Crystals that contain lead compared by band gaps

Given: the band gaps of 8 crystals that contain lead, as calculated with HSE06@PBE in GPAW. The geometries come from an earlier relaxation with another method, LDA. Only the mean atomic mass is taken from the formula. The calculations do not supply it.

```
crystal	structure	band gap (eV)	mean atomic mass (u)
CaZr2PbO6	Pmm2	4.669	53
SrZr2PbO6	Pmm2	4.853	57
BaZr2PbO6	P4/mmm	4.855	62
BaZr2PbO6	Pmm2	4.948	62
Sr2HfPbO6	Amm2	2.456	66
PbZrO3	cubic perovskite	3.494	69
Cs2ZnPbBr6	Pmm2	2.427	102
CsPbBr3	cubic perovskite	1.892	116
```

The band gap ranges from 1.892 eV for CsPbBr3 to 4.948 eV for BaZr2PbO6 (Pmm2). As a tendency, the band gap is smaller where the mean atomic mass is higher. The tendency does not hold for BaZr2PbO6 (Pmm2) against CaZr2PbO6. With a mean atomic mass of 62 u against 53 u, BaZr2PbO6 (Pmm2) still has a band gap of 4.948 eV, which is larger than the 4.669 eV of CaZr2PbO6. The band gap grows at every step along CaZr2PbO6 4.669 eV, SrZr2PbO6 4.853 eV, BaZr2PbO6 (Pmm2) 4.948 eV, where one element moves down its group.